Calculations with PET-OMAD-S in UPET 0.3.1 gave lattice parameter b and volume per atom for 9 crystals of space group F222 that contain silicon. The results are listed below.

```
crystal	b (Å)	volume per atom (Å³)
TiVSi4	8.05	13.123
Sr10Si3Ge3	11.34	31.332
HfTiSi2Ge2	8.53	15.667
TiTaSi4	8.25	14.084
TiNbSi4	8.26	14.126
TiSiGe	8.36	14.630
TiWSi4	8.15	13.514
ZrTiSi4	8.39	15.085
TiMoSi4	8.14	13.492
```

The order by volume per atom and the order by lattice parameter b are identical. Series with one element moving down a group: TiVSi4 13.123 Å³, TiNbSi4 14.126 Å³, TiTaSi4 14.084 Å³. The volume per atom does not change in one direction throughout.